Elastic constant C12, Debye temperature and density of crystals of space group P3m1: calculated values

The table lists the elastic constant C12, Debye temperature and density of 9 crystals of space group P3m1, as calculated at the PET-OMat-S level with UPET. Whether all of these crystals can be made is not shown by calculations of this kind, and some of them exist only on paper.

\begin{tabular}{lrrr}
\hline
crystal & C12 (GPa) & elastic Debye temperature (K) & density (g/cm³) \\
\hline
TiInAs2 & 53 & 144.7 & 4.8 \\
MgCd2Te2Se & 27 & 175.7 & 4.8 \\
NiPdBiSb & 72 & 202.8 & 10.1 \\
Zn2TeSe & 35 & 230.6 & 5.3 \\
Ta2NbVSi2 & 115 & 261.0 & 9.2 \\
MnFePd9Pt & 112 & 294.5 & 11.6 \\
Al2InAs3 & 37 & 314.6 & 4.3 \\
HfMoN & 108 & 410.3 & 11.6 \\
MnFe2Co7 & 69 & 444.3 & 9.0 \\
\hline
\end{tabular}

A higher density is, in most cases, accompanied by a higher elastic constant C12. Not every pair fits. For HfMoN the density is 11.6 g/cm³ and the elastic constant C12 is 108 GPa. For Ta2NbVSi2 they are 9.2 g/cm³ and 115 GPa. The elastic constant C12 of HfMoN is lower, although its density is higher.